Below are 7 crystals that contain indium with their band gaps, as calculated in FLEUR with LDA (VWN). We relaxed the structures with r2SCAN+D3(BJ) first and then ran the calculations on them. Keep in mind that the mean atomic mass is worked out from the formula alone.

```
crystal          band gap (eV)  mean atomic mass (u)
In2S3 (R-3m)             0.484                 65.16
In2SeS (P-3m1)           0.400                 85.17
InSe (P6_3/mmc)          0.216                 96.90
InSe (P-6m2)             0.178                 96.90
InTe (R3m)               0.162                121.21
In2PTe (Imma)            0.000                 97.05
In2Te3 (C2/m)            0.000                122.49
```

The 3 crystals that contain tellurium have a mean band gap of 0.054 eV, the others one of 0.320 eV. On the whole, the band gap and the mean atomic mass move in opposite directions: a larger band gap tends to come with a lower mean atomic mass. InTe and In2PTe go the other way. Although the band gap of InTe (0.162 eV) is larger than that of In2PTe (0.000 eV), the mean atomic mass of InTe (121.21 u) is higher than that of In2PTe (97.05 u).